# Density and volume per atom across crystals of two elements

Each row is one of 10 crystals of two elements. The columns give density and volume per atom. Every value was calculated with PBE, using VASP.

| crystal | density (g/cm³) | volume per atom (Å³) |
|---|---|---|
| ZnAl (R-3m) | 4.8 | 15.886 |
| Ge3Sn (Pmn2_1) | 5.2 | 26.797 |
| NiIr11 (P-6m2) | 21.0 | 14.321 |
| Ti2Nb (P-3m1) | 5.9 | 17.750 |
| WMo7 (Im-3m) | 11.2 | 15.789 |
| GaPb3 (Fm-3m) | 9.8 | 29.429 |
| AlNi3 (Fm-3m) | 7.4 | 11.405 |
| GaSb (P4/nmm) | 6.2 | 25.829 |
| YbSi (Cmcm) | 7.2 | 23.281 |
| SiC (P6_3mc) | 3.2 | 10.495 |

In this set, the density does not follow the volume per atom in any clear way. Density equals mean atomic mass over volume per atom. Mass in u over volume in Å³, times 1.6605, gives g/cm³. For density, NiIr11 leads with 21.0 g/cm³. SiC comes last with 3.2 g/cm³.